Calculated formation energy, density of states near the Fermi level and lattice parameter a for crystals of space group P3m1 that contain carbon

Below are the formation energy, density of states near the Fermi level and lattice parameter a of 11 crystals of space group P3m1 that contain carbon, all computed with rSCAN using VASP 6.6.1.

| crystal | formation energy (eV/atom) | DOS within 0.2 eV of the Fermi level (states/eV per atom) | a (Å) |
|---|---|---|---|
| WSi3C4 | -0.038 | 0.22 | 3.0852 |
| WMoSiC | -0.050 | 0.32 | 2.9785 |
| MoSi3C4 | -0.060 | 0.16 | 3.0891 |
| NbRuCN | -0.143 | 0.60 | 2.9696 |
| NbMoSiC | -0.193 | 0.69 | 3.0053 |
| NbCrCN | -0.324 | 0.49 | 2.8707 |
| NbWCN | -0.444 | 0.24 | 2.9221 |
| NbMoCN | -0.487 | 0.30 | 2.9332 |
| HfWCN | -0.742 | 0.37 | 2.9837 |
| HfMoCN | -0.759 | 0.36 | 2.9866 |
| ZrHfCN | -0.992 | 0.36 | 3.1721 |

Across these crystals, density of states near the Fermi level and lattice parameter a do not follow each other in any clear way.